The table lists the band gap and electron affinity of 16 films that contain phosphorus, calculated with SCAN in GPAW. Geometries come from an earlier relaxation with PBEsol.

```
crystal           crystal structure                    film  band gap (eV)  electron affinity (eV)
GaP(110)                zinc blende                   3.8 Å          2.108                    3.74
AlGa2P3(100)                   Imm2                   7.7 Å          1.545                    4.24
GaIn2P3(100)                  I-4m2                  10.1 Å          1.181                    4.20
SrInP(001)                        –  9 Å, In at the surface          0.313                    4.61
Al2GaAsP2(11-20)               P3m1                   5.9 Å          0.566                    5.11
Ga2SbP(110)                       –  8 Å, Sb at the surface          0.230                    3.92
AlBPN(11-20)                    R3m                   9.5 Å          1.354                    3.89
Ga2AsP(11-20)                   R3m                   7.8 Å          1.317                    4.07
AlGaSbP(11-20)                 P3m1                  12.3 Å          0.934                    3.98
Al3As2P(010)                     Cc                  17.9 Å          1.244                    4.46
GaTlAsP(11-20)                  R3m                   6.2 Å          0.548                    4.66
GaBP2(11-20)                   P3m1                   5.2 Å          0.229                    5.32
AlGa2As2P(11-20)               P3m1                   7.9 Å          1.332                    4.13
AlP(110)                zinc blende                   9.7 Å          1.299                    4.72
Al2GaAs2P(11-20)               P3m1                   4.0 Å          2.151                    3.71
Al3Ga2As3P2(010)                 Cm                   4.0 Å          2.141                    3.72
```

Al2GaAs2P(11-20) sits at the bottom in electron affinity with 3.71 eV. GaBP2(11-20) sits at the top with 5.32 eV. In most cases, the electron affinity is smaller where the band gap is larger. AlP(110) has a larger band gap than Ga2SbP(110) (1.299 eV against 0.230 eV). Its electron affinity is nevertheless larger: 4.72 eV against 3.92 eV. Ga2SbP(110) (0.230 eV) and GaBP2(11-20) (0.229 eV) match in band gap. Their electron affinity differs: 3.92 eV for Ga2SbP(110), 5.32 eV for GaBP2(11-20).